We ran HSE06@PBE calculations in GPAW 26.7.0 for 13 films that contain oxygen. The table shows the resulting minimum direct gap, electron affinity and ionisation energy. We did not relax the structures with the same method. The relaxation was done before, with r2SCAN.

| crystal | crystal structure | film | minimum direct gap (eV) | electron affinity (eV) | ionisation energy (eV) |
|---|---|---|---|---|---|
| TaAlO4(110) | I4_1md | 4.6 Å | 5.75 | 3.48 | 9.226 |
| LaTaSiGeO8(100) | I-4m2 | 3.5 Å | 3.96 | 3.95 | 7.883 |
| PbSbAsO6(11-20) | P312 | 10.4 Å | 4.04 | 4.11 | 8.154 |
| BeO(001) | P4_2/mnm | 8.1 Å | 7.07 | 1.25 | 8.324 |
| SiGeO4(001) | P2_1 | 21.1 Å | 4.90 | 4.52 | 9.409 |
| Li2TaNbO6(11-20) | R-3 | 10.3 Å | 5.15 | 3.02 | 8.176 |
| MgO(001) | rock salt | 10.5 Å | 5.20 | 1.30 | 6.502 |
| CsRbO2(100) | Imm2 | 10.5 Å | 2.35 | 0.91 | 3.260 |
| Na2Be2O3(001) | P2_1/c | 4.9 Å | 4.60 | 1.53 | 6.033 |
| CsO(010) | Immm | 9.5 Å | 2.57 | 1.03 | 3.598 |
| CdHClO(11-20) | P6_3mc | 9.1 Å | 4.46 | 3.75 | 8.152 |
| BaO2(001) | I4/mmm | 16.9 Å | 4.02 | 1.70 | 5.722 |
| Ta2O5(010) | Cmmm | 6.5 Å | 4.81 | 3.04 | 6.826 |

Of all crystals in the table, BeO(001) has the largest minimum direct gap (7.07 eV). CsRbO2(100) has the smallest minimum direct gap (2.35 eV). As a rule, a larger minimum direct gap comes with a higher ionisation energy. There may be exceptions. Take MgO(001) and PbSbAsO6(11-20). The minimum direct gap of MgO(001) is larger (5.20 eV vs. 4.04 eV), but its ionisation energy is lower (6.502 eV vs. 8.154 eV). This goes against the trend. For SiGeO4(001) and Ta2O5(010), the minimum direct gap is close: 4.90 eV versus 4.81 eV. The ionisation energy is not close: 9.409 eV versus 6.826 eV.